**Crystals that contain gallium: calculated mean nearest-neighbour distance, Young's modulus, density and longitudinal speed of sound**

This table collects calculated mean nearest-neighbour distance, Young's modulus, density and longitudinal speed of sound for 11 crystals that contain gallium, obtained with PET-OMat-S in UPET.

| crystal | structure | mean nearest-neighbour distance (Å) | Young's modulus (GPa) | density (g/cm³) | longitudinal speed of sound (km/s) |
|---|---|---|---|---|---|
| Al2Ga2SbAs3 | Cmm2 | 2.523 | 89.96 | 4.44 | 4.881 |
| GaIr2Ge | P2_1/c | 2.519 | 166.54 | 14.10 | 4.254 |
| Hf2GaRh | Pmmm | 2.857 | 79.59 | 12.27 | 3.778 |
| AlGaInSb3 | Pmm2 | 2.733 | 58.22 | 4.96 | 3.824 |
| TiGa2Ag | P4/mmm | 2.822 | 127.07 | 7.49 | 4.739 |
| Sc2GaN3 | I4/mmm | 2.165 | 316.93 | 5.04 | 8.472 |
| AlGa3Sb4 | P-43m | 2.693 | 74.45 | 4.99 | 4.183 |
| AlGaInSb3 | Cm | 2.721 | 58.70 | 4.97 | 3.840 |
| GaIn3 | Cmmm | 3.189 | 19.80 | 6.80 | 2.732 |
| AlGa3In2P6 | Pm | 2.414 | 101.25 | 3.99 | 5.564 |
| AlGa2As2N | Pm | 2.185 | 118.73 | 4.88 | 5.438 |

The highest Young's modulus in the table belongs to Sc2GaN3, at 316.93 GPa, and the lowest to GaIn3, at 19.80 GPa. As a tendency, the Young's modulus increases with the longitudinal speed of sound.

Compared with GaIr2Ge, AlGa3In2P6 goes against the tendency. Its longitudinal speed of sound is higher (5.564 km/s against 4.254 km/s), but its Young's modulus is lower (101.25 GPa against 166.54 GPa). A similar exception appears for AlGaInSb3 (Cm) relative to Hf2GaRh. Its longitudinal speed of sound is higher (3.840 km/s against 3.778 km/s), while its Young's modulus is lower (58.70 GPa against 79.59 GPa). For the 4 crystals that contain indium, the mean Young's modulus is 59.49 GPa, against 139.04 GPa for the rest.